Volume per atom, elastic constant C44 and formation energy for a set of crystals of four elements

The table covers 13 crystals of four elements. Each row gives volume per atom, elastic constant C44 and formation energy as calculated with SevenNet-l3i5+D3(BJ), using SevenNet 0.13.0.

<table>
<tr><th>crystal</th><th>volume per atom (Å³)</th><th>C44 (GPa)</th><th>formation energy (eV/atom)</th></tr>
<tr><td>ZrHfGe2O8 (I-4)</td><td>10.54</td><td>72.0</td><td>-2.64</td></tr>
<tr><td>MgCdGe2O6 (R3)</td><td>10.70</td><td>52.5</td><td>-1.85</td></tr>
<tr><td>AlGaIn2O6 (P-6m2)</td><td>11.43</td><td>97.8</td><td>-2.07</td></tr>
<tr><td>LiPbBO4 (I-4)</td><td>11.82</td><td>36.5</td><td>-1.71</td></tr>
<tr><td>Al2GaInN4 (P-42m)</td><td>11.84</td><td>126.2</td><td>-0.87</td></tr>
<tr><td>ScZn3GaO6 (R3m)</td><td>12.00</td><td>40.9</td><td>-1.94</td></tr>
<tr><td>LaScNb2O8 (I-4)</td><td>12.63</td><td>22.5</td><td>-3.03</td></tr>
<tr><td>KNaTa2O6 (P4/mmm)</td><td>12.67</td><td>73.5</td><td>-2.71</td></tr>
<tr><td>Na2Sr2CS (P-6)</td><td>21.08</td><td>28.8</td><td>-0.39</td></tr>
<tr><td>LaAgSeO (P3m1)</td><td>23.11</td><td>6.6</td><td>-1.68</td></tr>
<tr><td>MnBi2Te2Se2 (R-3m)</td><td>28.00</td><td>24.6</td><td>-0.33</td></tr>
<tr><td>GaIn5Se5S (P3m1)</td><td>28.28</td><td>7.1</td><td>-0.50</td></tr>
<tr><td>Cs2SnI4Br2 (I4/mmm)</td><td>41.05</td><td>6.2</td><td>-1.32</td></tr>
</table>

As a rule, though not a strict one, a crystal with a higher elastic constant C44 has a smaller volume per atom. Compare KNaTa2O6 with LiPbBO4. The elastic constant C44 is 73.5 GPa for KNaTa2O6 and 36.5 GPa for LiPbBO4. The volume per atom is 12.67 Å³ and 11.82 Å³. So KNaTa2O6 has the higher elastic constant C44 and yet the larger volume per atom.

Al2GaInN4 and ZrHfGe2O8 break the trend too: Al2GaInN4 has the higher elastic constant C44 (126.2 GPa against 72.0 GPa), yet its volume per atom of 11.84 Å³ is larger than the 10.54 Å³ of ZrHfGe2O8. The elastic constant C44 ranges from 6.2 GPa for Cs2SnI4Br2 up to 126.2 GPa for Al2GaInN4.